This table covers 7 crystals that contain oxygen. Its columns give the bulk modulus, density, transverse speed of sound and Poisson's ratio, computed with MACE-MPA-0 using MACE.

| crystal | bulk modulus (GPa) | density (g/cm³) | transverse speed of sound (km/s) | Poisson's ratio |
|---|---|---|---|---|
| In3Ag5O4 (C2/m) | 32.5 | 6.61 | 1.00 | 0.405 |
| K2BiSbO6 (R3) | 61.6 | 4.97 | 2.37 | 0.303 |
| Ge2CO6 (C2) | 74.1 | 3.98 | 3.15 | 0.274 |
| YGaH2O4 (Pm) | 115.2 | 4.65 | 3.27 | 0.311 |
| Al5InAg6O12 (P-31m) | 151.6 | 6.24 | 3.22 | 0.313 |
| Mg2Ga3InO8 (R-3m) | 152.6 | 5.22 | 3.67 | 0.301 |
| NbOsO4 (Cmmm) | 214.9 | 8.25 | 2.22 | 0.411 |

NbOsO4 has the highest density here, 8.25 g/cm³. Ge2CO6 has the lowest, 3.98 g/cm³. Now compare the Poisson's ratio with the density. Crystals whose Poisson's ratio is higher mostly have a higher density too. This is a tendency, not a strict rule. Compare YGaH2O4 with Mg2Ga3InO8. The Poisson's ratio is 0.311 for YGaH2O4 and 0.301 for Mg2Ga3InO8. The density is 4.65 g/cm³ for YGaH2O4 and 5.22 g/cm³ for Mg2Ga3InO8. So here the trend breaks, since the density of YGaH2O4 is lower.